Calculated band gaps for crystals that contain oxygen

For 11 crystals that contain oxygen, we calculated the band gaps with PBEsol+U, using VASP 6.6.1. The results are collected in the following table. Before these calculations, all structures were relaxed with PBEsol. No calculation is involved in the mean atomic mass. It is fixed by the formula.

| crystal | band gap (eV) | mean atomic mass (u) |
|---|---|---|
| Sr4HfTiNb2O12 (I4/mmm) | 0.000 | 47.73 |
| Sc2PtSnO6 (P-6m2) | 0.000 | 49.97 |
| CoPdTeO (R3m) | 0.000 | 77.24 |
| ScBiO3 (cubic perovskite) | 0.771 | 60.39 |
| Sr2TiPbO6 (I4/m) | 1.810 | 52.63 |
| FeHO2 (C2/c) | 2.046 | 22.21 |
| NiWO4 (P2/c) | 2.409 | 51.09 |
| TiO2 (I4_1/amd) | 2.486 | 26.62 |
| Sr2ZrTiO6 (I4/m) | 3.072 | 41.03 |
| Mg3Zn2O5 (R-3m) | 3.312 | 28.37 |
| Al3NO3 (R-3m) | 4.092 | 20.42 |

The band gap and the mean atomic mass tend to move in opposite directions: where the band gap is larger, the mean atomic mass is usually lower. An exception: Sr2TiPbO6 has a band gap of 1.810 eV and Sr4HfTiNb2O12 one of 0.000 eV, so the band gap of Sr2TiPbO6 is larger. Even so, the mean atomic mass of Sr2TiPbO6 (52.63 u) is higher than that of Sr4HfTiNb2O12 (47.73 u). The tendency also breaks down for Sr2ZrTiO6 and FeHO2. Although Sr2ZrTiO6 has a larger band gap than FeHO2, 3.072 eV versus 2.046 eV, its mean atomic mass of 41.03 u is higher than the 22.21 u of FeHO2.